**Mean nearest-neighbour distance, minimum direct gap and surface energy for films that contain gallium: calculated values**

Listed below are 15 films that contain gallium with their mean nearest-neighbour distance, minimum direct gap and surface energy. All values were calculated with PBEsol in the unnamed code.

```
crystal	crystal structure	film	mean nearest-neighbour distance (Å)	minimum direct gap (eV)	surface energy (J/m²)
Ga5SbAs4(010)	Cm	4.1 Å	2.42	1.556	0.523
AlGaInSb3(100)	Imm2	11.1 Å	2.68	0.569	0.525
GaIn3P4(010)	Cm	4.1 Å	2.40	1.970	0.578
ZnGa2S4(101)	I-42m	4.6 Å	2.19	2.112	0.610
Al4GaAs5(010)	Cm	4.0 Å	2.39	1.952	0.649
GaIn2AsP2(010)	Cc	12.3 Å	2.43	1.091	0.667
GaInF6(11-20)	R-3	10.3 Å	1.89	3.276	0.695
AlGa2In3P6(100)	C2	12.0 Å	2.40	1.221	0.742
Ga5AsP4(11-20)	R3m	7.8 Å	2.34	1.514	0.819
Al3Ga2Sb5(100)	C2	14.5 Å	2.67	0.428	0.828
GaInP2(110)	Pmn2_1	7.1 Å	2.41	1.059	0.999
NbGaO4(001)	P2/c	4.9 Å	1.86	2.615	1.149
GaInO3(0001)	R-3	18.8 Å	1.99	1.699	1.180
GaN(10-10)	wurtzite	5.5 Å	1.84	1.969	1.623
Y2ScGaN4(010)	Cm	8.1 Å	2.07	0.655	2.200
```

A tendency can be seen for the mean nearest-neighbour distance to be smaller where the minimum direct gap is larger. This does not hold for Ga5SbAs4(010) and Y2ScGaN4(010). The minimum direct gap of Ga5SbAs4(010) is larger (1.556 eV against 0.655 eV), but its mean nearest-neighbour distance is larger, at 2.42 Å against 2.07 Å. Another case of this kind is given by GaIn3P4(010) and GaInO3(0001). The minimum direct gap of GaIn3P4(010) is larger, at 1.970 eV against 1.699 eV, but the mean nearest-neighbour distance of GaIn3P4(010) is larger, with 2.40 Å compared with 1.99 Å for GaInO3(0001).